## Calculated values of density of states near the Fermi level, maximum atomic spin moment and distance to the site's neighbours: scandium-doped crystals

Listed here are 6 scandium-doped crystals together with their density of states near the Fermi level, maximum atomic spin moment and distance to the site's neighbours, as calculated in the unnamed code at the PBEsol level.

```
crystal	crystal structure	defect	DOS within 0.4 eV of the Fermi level (states/eV per atom)	max. spin moment of an atom (μB)	mean distance to neighbours (Å)
Mg2VO4	spinel	Sc-doped, cell of 28 atoms	0.3	0.7	1.9759
ZrTiF6	Fm-3m	Sc-doped, cell of 32 atoms	0.5	1.1	2.0193
ZrCoF6	Fm-3m	Sc-doped, cell of 32 atoms	0.5	2.7	2.0407
MnRu2Sb	Heusler	Sc-doped, cell of 32 atoms	0.5	3.5	2.7159
Co	fcc	Sc-doped, cell of 27 atoms	1.1	1.7	2.5480
TaCo2	cubic Laves	Sc-doped, cell of 24 atoms	1.4	0.4	2.8148
```

The distance to the site's neighbours is largest for Sc-doped TaCo2, at 2.8148 Å, and smallest for Sc-doped Mg2VO4, at 1.9759 Å. The distance to the site's neighbours and the density of states near the Fermi level tend to go up and down together across the table. Sc-doped Co does not follow this pattern: its density of states near the Fermi level is higher than that of Sc-doped MnRu2Sb (1.1 states/eV per atom against 0.5 states/eV per atom), yet its distance to the site's neighbours is smaller (2.5480 Å against 2.7159 Å).